Survey of densities of states near the Fermi level in crystals of three elements

Using Quantum ESPRESSO 7.5 with revPBE, we computed the densities of states near the Fermi level for a set of 7 crystals of three elements, listed in the table that follows. We took structures that had already been relaxed with PBEsol. The mean atomic mass in the table is not a calculated result but follows directly from each formula.

```
crystal	structure	mean atomic mass (u)	DOS within 0.2 eV of the Fermi level (states/eV per atom)
VMoO5	I4mm	32.41	0.294
TiNiSi2	P4/mmm	40.68	0.481
Al3InCu2	Fmm2	53.81	0.349
HfTi2Si3	Cmmm	59.75	0.523
SrPt2As2	P4/nmm	125.52	0.560
V3Pt2Re3	P-6m2	137.70	1.175
Bi3Sb2Te5	R-3m	150.85	0.560
```

At the top of the range, the density of states near the Fermi level of V3Pt2Re3 is highest, at 1.175 states/eV per atom. At the bottom sits VMoO5, with 0.294 states/eV per atom. As a rule, though not without exceptions, a crystal with a higher density of states near the Fermi level in this table also has a higher mean atomic mass. Compare TiNiSi2 with Al3InCu2: the density of states near the Fermi level is higher for TiNiSi2 (0.481 states/eV per atom against 0.349 states/eV per atom), while the mean atomic mass is lower (40.68 u against 53.81 u).